### Shear modulus, volume per atom and elastic constant C33 of crystals that contain iron

Collected here are 11 crystals that contain iron together with their shear modulus, volume per atom and elastic constant C33, as calculated in UPET with PET-OMat-S.

<table>
<tr><th>crystal</th><th>structure</th><th>shear modulus (GPa)</th><th>volume per atom (Å³)</th><th>C33 (GPa)</th></tr>
<tr><td>Li2FeP2Te6</td><td>P312</td><td>12.4</td><td>26.7</td><td>31.38</td></tr>
<tr><td>Na2FeCoAs2</td><td>P-4m2</td><td>28.5</td><td>17.8</td><td>49.63</td></tr>
<tr><td>FePd</td><td>R-3m</td><td>62.0</td><td>13.9</td><td>311.38</td></tr>
<tr><td>ScFeBi2O6</td><td>R3</td><td>48.4</td><td>13.5</td><td>141.02</td></tr>
<tr><td>FeCoSi4</td><td>R-3m</td><td>61.9</td><td>13.0</td><td>241.11</td></tr>
<tr><td>Fe4Ni3Pt</td><td>P4/mmm</td><td>87.3</td><td>11.9</td><td>288.39</td></tr>
<tr><td>Fe2Co3Ni2Pt</td><td>R3m</td><td>87.3</td><td>11.7</td><td>347.19</td></tr>
<tr><td>Ga2Fe3Co3C</td><td>P4mm</td><td>82.7</td><td>11.1</td><td>226.16</td></tr>
<tr><td>Sc2CrFeO6</td><td>R3</td><td>76.3</td><td>11.1</td><td>219.69</td></tr>
<tr><td>MnFe2CoNi12</td><td>R-3m</td><td>92.8</td><td>11.0</td><td>350.30</td></tr>
<tr><td>CrFe3O6</td><td>R3</td><td>88.8</td><td>10.5</td><td>281.25</td></tr>
</table>

At 350.30 GPa, the elastic constant C33 of MnFe2CoNi12 is the highest in the table. At the other end stands Li2FeP2Te6, whose elastic constant C33 of 31.38 GPa is the lowest. On the whole, the shear modulus is higher where the elastic constant C33 is higher, although the rule is not strict. Not every pair fits, however. Compared with Ga2Fe3Co3C, FePd has the higher elastic constant C33, 311.38 GPa against 226.16 GPa, and still its shear modulus of 62.0 GPa is lower than the 82.7 GPa of Ga2Fe3Co3C. FeCoSi4 and Sc2CrFeO6 likewise break the trend: FeCoSi4 has the higher elastic constant C33 (241.11 GPa against 219.69 GPa), yet its shear modulus of 61.9 GPa is lower than the 76.3 GPa found for Sc2CrFeO6. If we separate the 3 crystals that contain nickel from the rest, their mean elastic constant C33 is 328.63 GPa, compared with 187.70 GPa for the rest. These results say nothing about whether every crystal listed can be synthesised, and some are known only as computed structures.